For 20 crystals that contain iodine, the mean nearest-neighbour distance, band gap and formation energy given here were computed with PBE, using SIESTA 5.4.2. The mean atomic mass needs no calculation of this kind, since it is fixed by the formula of each crystal.

| crystal | structure | mean nearest-neighbour distance (Å) | band gap (eV) | formation energy (eV/atom) | mean atomic mass (u) |
|---|---|---|---|---|---|
| NaIO4 | F-43m | 2.11 | 1.5 | -0.1342 | 35.65 |
| KIO4 | F-43m | 2.12 | 1.7 | -0.3178 | 38.33 |
| RbIO4 | F-43m | 2.13 | 1.8 | -0.3643 | 46.06 |
| Li4IBr3 | Pm-3m | 2.83 | 4.8 | -1.7345 | 49.30 |
| Ba4I3ClF4 | I4mm | 2.94 | 4.6 | -3.3416 | 86.79 |
| Hg3PIO4 | P2_13 | 1.98 | 1.9 | -1.2025 | 91.52 |
| NiAgAsI | R3m | 2.59 | 0.0 | 0.0530 | 92.10 |
| Hf2Si2PI | P4mm | 2.69 | 0.0 | -0.6504 | 95.17 |
| BaSrPI | R3m | 3.22 | 1.8 | -1.6611 | 95.71 |
| La2Ni2I | P-6m2 | 2.87 | 0.0 | -0.7415 | 104.42 |
| Cs4IBr3 | Im-3m | 3.79 | 4.3 | -2.0929 | 112.28 |
| Na2SnPbI6 | P4/m | 3.25 | 1.1 | -0.9839 | 113.33 |
| CoPtAsI | P3m1 | 2.54 | 0.0 | 0.1076 | 113.96 |
| CuPtAsI | P3m1 | 2.60 | 0.0 | 0.0080 | 115.11 |
| Cs4ZrSnI12 | R-3m | 3.19 | 0.4 | -1.4430 | 125.80 |
| CsSnI3 | P4/mbm | 3.35 | 0.7 | -1.2202 | 126.46 |
| CsPbI3 | P4/mbm | 3.39 | 1.6 | -1.2965 | 144.16 |
| CuAu3I4 | R-3m | 2.95 | 0.0 | -0.0308 | 145.26 |
| InTlPb2I6 | Amm2 | 3.31 | 2.0 | -0.8692 | 149.50 |
| Tl2SnPbI6 | P4/m | 3.28 | 1.1 | -0.8091 | 149.61 |

The largest mean nearest-neighbour distance in the set belongs to Cs4IBr3 (3.79 Å), and the smallest belongs to Hg3PIO4 (1.98 Å). There is a broad tendency for the mean atomic mass to follow the mean nearest-neighbour distance, so that a larger mean nearest-neighbour distance mostly comes with a higher mean atomic mass. Compare Cs4IBr3 with CuAu3I4. The former has the larger mean nearest-neighbour distance, 3.79 Å against 2.95 Å, but its mean atomic mass is lower, 112.28 u against 145.26 u. For NaIO4 2.11 Å, KIO4 2.12 Å, RbIO4 2.13 Å, the mean nearest-neighbour distance climbs at every step as the changing element moves further down its group.

The band gaps obtained with PBE are generally lower than those found by measurement. Calculations of this kind do not show whether all of these crystals can actually be made, and some of them exist only on paper.